For 14 crystals of three elements, the table gives the density and volume per atom that SevenNet-0 calculations in SevenNet yield.

```
crystal   structure  density (g/cm³)  volume per atom (Å³)
SrZrO3           Cm             4.87                  15.5
YOF            R-3m             5.07                  13.5
Si3Ge3N8       R-3m             5.26                   9.3
Pd7PtMo4         C2            12.01                  15.3
Gd2AuSn4      P-4m2             8.70                  26.9
ZrTiO4       Pmn2_1             2.87                  19.6
Fe2SiGe        P2_1             7.45                  11.8
Pt4Si3Ge     Pmc2_1            12.19                  16.0
Nb2Cr3Mo       R-3m             8.19                  14.8
Ru3PbO8        Cmmm             7.48                  11.8
Zr5Hf2N7       R-3m             8.91                  12.1
Mg2Ti3O8       C2/m             3.68                  11.1
Sc3GaN4        C2/m             4.87                  11.1
Cs3CoF6       Fm-3m             4.50                  21.1
```

Knowing the density of a crystal in this table tells us little about its volume per atom. Density equals the mean atomic mass divided by the volume per atom. With the mass in u and the volume in Å³, multiplying by 1.6605 gives the density in g/cm³. Splitting the table, we find a mean density of 4.79 g/cm³ for the 5 crystals that contain oxygen and of 8.01 g/cm³ for all others.